A table of films with (11-20) faces with their mean nearest-neighbour distance and surface energy

The following table gives the calculated mean nearest-neighbour distance and surface energy for each of 14 films with (11-20) faces. All values were obtained with PBEsol in GPAW 26.7.0.

| crystal | crystal structure | film | mean nearest-neighbour distance (Å) | surface energy (J/m²) |
|---|---|---|---|---|
| AlBN2(11-20) | P3m1 | 4.3 Å | 1.58 | 1.6 |
| MgSnN2(11-20) | R3m | 5.1 Å | 1.99 | 1.5 |
| LuB2(11-20) | P6/mmm | 11.3 Å | 2.03 | 2.8 |
| TiMoC2(11-20) | R-3m | 7.6 Å | 2.08 | 3.3 |
| LaYO3(11-20) | P3m1 | 3.8 Å | 2.16 | 1.0 |
| Ge7C(11-20) | P3m1 | 9.5 Å | 2.27 | 0.5 |
| AlInP2(11-20) | P3m1 | 4.0 Å | 2.35 | 0.6 |
| K2Be2AsP(11-20) | P-6m2 | 3.8 Å | 2.39 | 0.6 |
| CdHgSeS(11-20) | R3m | 6.4 Å | 2.52 | 0.3 |
| Li3Ga2(11-20) | R-3m | 8.7 Å | 2.64 | 0.8 |
| GeSnTeSe(11-20) | R3m | 8.4 Å | 2.68 | 0.3 |
| InAuSb2(11-20) | P3m1 | 6.4 Å | 2.68 | 0.3 |
| Cs2GeCS(11-20) | P-6m2 | 3.6 Å | 2.74 | 0.1 |
| TlBiTeSe(11-20) | R3m | 4.4 Å | 2.82 | 0.3 |

The surface energy and the mean nearest-neighbour distance tend to move in opposite directions: where the surface energy is higher, the mean nearest-neighbour distance is mostly smaller. The tendency does not hold in every case. Compare Li3Ga2(11-20) and Ge7C(11-20): the former has the higher surface energy (0.8 J/m² against 0.5 J/m²), but its mean nearest-neighbour distance is larger (2.64 Å against 2.27 Å). If we separate the 3 crystals that contain selenium from the rest, we find a mean surface energy of 0.3 J/m² for them and of 1.2 J/m² for the others. The surface energy ranges from 0.1 J/m² for Cs2GeCS(11-20) to 3.3 J/m² for TiMoC2(11-20).